What follows is a table of Poisson's ratio, elastic constant C11 and Young's modulus for 6 crystals of space group P3m1, computed with SevenNet-0 in SevenNet.

```
crystal     Poisson's ratio  C11 (GPa)  Young's modulus (GPa)
VMo7N8                0.336        485                    343
ZnCdO2                0.390        136                     70
Hg6TeSe5              0.408         49                     22
LiGa2AgO4             0.382        136                     64
Cd8Te4SeS3            0.380         50                     27
HgCdSe2               0.386         58                     29
```

Of the crystals in the table, VMo7N8 has the highest elastic constant C11 (485 GPa) and Hg6TeSe5 the lowest elastic constant C11 (49 GPa). As a rough guide, the crystals whose Young's modulus is higher are mostly also the ones whose elastic constant C11 is higher. If you separate out the 3 crystals that contain selenium, their mean elastic constant C11 is 52 GPa, compared with 252 GPa for the rest.